# Net spin moments per atom of crystals that contain cobalt

The table below lists net spin moments per atom for 10 crystals that contain cobalt, calculated with OFR2 in VASP. The crystal structures had been relaxed with r2SCAN before these calculations. The mean atomic mass is fixed by the formula and is not an output of the calculations.

```
crystal      structure  net moment per atom (μB)  mean atomic mass (u)
CoNiPt2         P4/mmm                      0.88                 126.9
Fe2CoGe          F-43m                      1.29                  60.8
Fe7Co            Fm-3m                      2.51                  56.2
MnAlCo2         P4/mmm                      1.02                  49.9
CoNi3       Cu3Au type                      0.92                  58.8
Fe4Co2SiGe       P-4m2                      1.26                  55.2
Fe2CoSi          F-43m                      1.25                  49.7
Mn2Co4PbSb      P4/mmm                      1.38                  84.3
MnCo2Pb        Heusler                      1.30                  95.0
Co2Ni5Pt        I4/mmm                      0.91                  75.8
```

Net spin moment per atom and mean atomic mass do not appear to be connected in any clear way here.